Using CP2K and PBEsol, I worked out the band gap, electron affinity, ionisation energy and surface energy of 17 films with (100) faces that contain oxygen. The results are gathered in the table.

<table>
<tr><th>crystal</th><th>crystal structure</th><th>film</th><th>band gap (eV)</th><th>electron affinity (eV)</th><th>ionisation energy (eV)</th><th>surface energy (J/m²)</th></tr>
<tr><td>AlGaO3(100)</td><td>C2/m</td><td>17.7 Å</td><td>3.1</td><td>4.07</td><td>7.200</td><td>0.6</td></tr>
<tr><td>ZrTiO4(100)</td><td>I-4m2</td><td>7.8 Å</td><td>3.0</td><td>3.77</td><td>6.800</td><td>0.7</td></tr>
<tr><td>Nb2O5(100)</td><td>C2/m</td><td>19.3 Å</td><td>1.2</td><td>4.67</td><td>5.872</td><td>0.8</td></tr>
<tr><td>VAlO4(100)</td><td>I-4m2</td><td>5.5 Å</td><td>0.7</td><td>6.60</td><td>7.270</td><td>0.8</td></tr>
<tr><td>Sr2TiO4(100)</td><td>I4/mmm</td><td>3.9 Å</td><td>3.1</td><td>1.12</td><td>4.211</td><td>0.9</td></tr>
<tr><td>KLaTiO4(100)</td><td>P4/nmm</td><td>9.5 Å</td><td>2.5</td><td>1.96</td><td>4.459</td><td>0.9</td></tr>
<tr><td>Mg5ZnO6(100)</td><td>C2/m</td><td>12.7 Å</td><td>3.1</td><td>1.83</td><td>4.956</td><td>1.0</td></tr>
<tr><td>BaSrZrTiO6(100)</td><td>I-4</td><td>5.7 Å</td><td>3.6</td><td>1.38</td><td>5.003</td><td>1.0</td></tr>
<tr><td>GeO2(100)</td><td>rutile</td><td>11.1 Å</td><td>1.9</td><td>6.50</td><td>8.427</td><td>1.0</td></tr>
<tr><td>KLaTi2O6(100)</td><td>I-42m</td><td>8.2 Å</td><td>2.3</td><td>3.82</td><td>6.131</td><td>1.0</td></tr>
<tr><td>HfGeO4(100)</td><td>Cmmm</td><td>9.7 Å</td><td>0.5</td><td>7.18</td><td>7.699</td><td>1.1</td></tr>
<tr><td>Sr2TiSnO6(100)</td><td>I4/m</td><td>8.4 Å</td><td>2.4</td><td>3.97</td><td>6.326</td><td>1.2</td></tr>
<tr><td>BaSrZr2O6(100)</td><td>I-42m</td><td>11.6 Å</td><td>3.4</td><td>2.52</td><td>5.952</td><td>1.2</td></tr>
<tr><td>HfTiO4(100)</td><td>C2/m</td><td>5.0 Å</td><td>2.6</td><td>3.34</td><td>5.922</td><td>1.2</td></tr>
<tr><td>NbPO5(100)</td><td>P4/nmm</td><td>9.7 Å</td><td>2.2</td><td>5.38</td><td>7.567</td><td>1.3</td></tr>
<tr><td>BaSrHfTiO6(100)</td><td>I-4</td><td>11.4 Å</td><td>2.8</td><td>3.40</td><td>6.211</td><td>1.3</td></tr>
<tr><td>HfO2(100)</td><td>Pca2_1</td><td>7.8 Å</td><td>4.0</td><td>3.34</td><td>7.315</td><td>1.7</td></tr>
</table>

The largest band gap in the table belongs to HfO2(100), at 4.0 eV, and the smallest to HfGeO4(100), at 0.5 eV. I see a general tendency for the band gap to be smaller when the electron affinity is larger. It is a tendency, not a law. AlGaO3(100) and KLaTiO4(100) break the pattern. With 4.07 eV, AlGaO3(100) has the larger electron affinity (against 1.96 eV for KLaTiO4(100)), while its band gap of 3.1 eV is larger than the 2.5 eV of KLaTiO4(100). If I separate the 3 crystals that contain zirconium from the others, their mean band gap comes to 3.3 eV, compared with 2.3 eV.